## Young's modulus and longitudinal speed of sound in a set of crystals of space group Imm2

All 13 crystals of space group Imm2 in the table were run with MACE-MPA-0 in MACE 0.3.16, and the columns give Young's modulus and longitudinal speed of sound.

```
crystal	Young's modulus (GPa)	longitudinal speed of sound (km/s)
GaIn2BiSb2	44	3.2
TaReTe2S2	65	3.5
GaIn2B2Sb5	54	3.8
GaIn2Sb2P	56	3.9
Ga5Sb4As	66	4.0
CoCu3Ag	121	4.5
Hf3MoN2	216	4.9
MgZnCdO3	85	5.4
AlGaIn2O6	101	5.9
Hf2Ti2TaN5	294	6.2
CoNiPdSi6	90	6.2
TaVP2	325	6.7
Nb2V2CN3	285	8.0
```

For GaIn2BiSb2 the Young's modulus is 44 GPa, the lowest in the set, whereas TaVP2 reaches 325 GPa, the highest. By and large, the longitudinal speed of sound is higher for crystals whose Young's modulus is higher. Against the tendency, Hf3MoN2 and CoNiPdSi6 stand the other way round in longitudinal speed of sound: Hf3MoN2 has the higher Young's modulus (216 GPa vs. 90 GPa), but a longitudinal speed of sound of 4.9 km/s, which is lower than 6.2 km/s. Another case that goes against the trend is CoCu3Ag versus MgZnCdO3. CoCu3Ag has the higher Young's modulus (121 GPa against 85 GPa), yet its longitudinal speed of sound of 4.5 km/s is lower than the 5.4 km/s of MgZnCdO3. Mean Young's modulus: 265 GPa for the 3 crystals that contain nitrogen, 101 GPa for all the others.